**Summary of density of states near the Fermi level and maximum atomic spin moment in point defects in crystals that contain ruthenium**

For 6 point defects in crystals that contain ruthenium, density of states near the Fermi level and maximum atomic spin moment were calculated with r2SCAN+rVV10 in the unnamed plane-wave code and are tabulated below. Structures were relaxed beforehand with r2SCAN.

| crystal | crystal structure | defect | DOS within 0.4 eV of the Fermi level (states/eV per atom) | max. spin moment of an atom (μB) |
|---|---|---|---|---|
| VRu | CsCl type | Mn-doped, cell of 32 atoms | 0.951 | 3.883 |
| Ba4LaRu3O12 | C2/m | Fe-doped, cell of 40 atoms | 0.225 | 1.620 |
| Ba2ZrRuO6 | P4/mmm | Ca-doped, cell of 40 atoms | 0.206 | 1.169 |
| CaRuPb2O6 | R-3 | Ca-on-Pb antisite, cell of 30 atoms | 0.198 | 1.512 |
| Ba2RuPbO6 | I4/m | Pb-on-Ba antisite, cell of 30 atoms | 0.143 | 1.817 |
| LaRu4P12 | Im-3 | Mn-doped, cell of 34 atoms | 0.138 | 2.394 |

The maximum atomic spin moment and the density of states near the Fermi level show no clear relation in this table. Values of density of states near the Fermi level run from 0.138 states/eV per atom (Mn-doped LaRu4P12) up to 0.951 states/eV per atom (Mn-doped VRu).